The following 16 crystals of three elements were calculated with PBEsol in FLEUR. The table gives their density of states near the Fermi level and Fermi velocity. Mean atomic masses are taken from the chemical formulas, not from the calculations.

```
crystal     structure  DOS within 0.2 eV of the Fermi level (states/eV per atom)  mean Fermi velocity (×10⁵ m/s)  mean atomic mass (u)
Co2NiPd        P4/mmm                                                       1.29                             2.8                 70.74
Fe2SeS          P-6m2                                                       0.99                             2.6                 55.68
Li2GaAu         F-43m                                                       0.29                            10.4                 70.14
ZrVN2           P-3m1                                                       0.70                             3.1                 42.55
MgNi2Sn       Heusler                                                       0.49                             6.6                 65.10
Al2NiRu        P4/mmm                                                       0.35                             5.3                 53.43
ZrMoN2         P4/mmm                                                       0.61                             5.1                 53.80
HfTaSi2          Immm                                                       0.41                             6.5                103.90
Zn2NiCu          Pmmm                                                       0.40                             6.7                 63.25
NiPtSi   half-Heusler                                                       0.60                             6.7                 93.95
VMnC2            Amm2                                                       0.79                             2.7                 32.48
InAuSb2          P3m1                                                       0.53                             6.5                138.83
Al2PtRh          C2/m                                                       0.57                             5.2                 87.99
GaCu2Au       Heusler                                                       0.27                            11.8                 98.45
InTlAs2        P4/mmm                                                       0.40                             8.0                117.26
HfNi2Sn       Heusler                                                       0.53                             4.0                103.65
```

GaCu2Au shows the highest Fermi velocity in the table (11.8 ×10⁵ m/s). The lowest Fermi velocity belongs to Fe2SeS (2.6 ×10⁵ m/s). As a rule, the Fermi velocity falls as the density of states near the Fermi level rises, although individual crystals deviate. NiPtSi is an exception to this: its density of states near the Fermi level is higher than that of Al2NiRu (0.60 states/eV per atom against 0.35 states/eV per atom), yet its Fermi velocity is higher (6.7 ×10⁵ m/s against 5.3 ×10⁵ m/s). Averaged over the 3 crystals that contain gold, the Fermi velocity is 9.6 ×10⁵ m/s. For the rest of the table the mean is 5.0 ×10⁵ m/s.